Table of minimum direct gap, formation energy and effective electron mass for crystals of space group P6_3/mmc

For 8 crystals of space group P6_3/mmc we computed the minimum direct gap, formation energy and effective electron mass with r2SCAN in the unnamed code, and the results are collected in the table.

| crystal | minimum direct gap (eV) | formation energy (eV/atom) | electron mass (mₑ) |
|---|---|---|---|
| LiNbO2 | 1.84 | -2.6095 | 1.670 |
| LuAuO2 | 2.97 | -2.4254 | 0.609 |
| ZnWN2 | 1.80 | -0.4122 | 0.459 |
| BaPdS3 | 0.57 | -1.1190 | 0.446 |
| Zr2SN2 | 1.97 | -1.9968 | 0.428 |
| ScGaO3 | 3.69 | -2.9672 | 0.391 |
| Zn4AlInO7 | 1.78 | -1.9868 | 0.264 |
| ScZn4InO7 | 1.78 | -2.0434 | 0.250 |

The formation energy spans the range from -2.9672 eV/atom for ScGaO3 to -0.4122 eV/atom for ZnWN2. A lower formation energy is usually found in the crystals with a larger minimum direct gap, although not in every case.

The tendency does not hold for ZnWN2 and Zn4AlInO7. The minimum direct gap of ZnWN2 is larger, 1.80 eV compared with 1.78 eV, but its formation energy, -0.4122 eV/atom, is higher than that of Zn4AlInO7, -1.9868 eV/atom. For the 5 crystals that contain oxygen, the formation energy averages -2.4065 eV/atom, compared with -1.1760 eV/atom for all the others.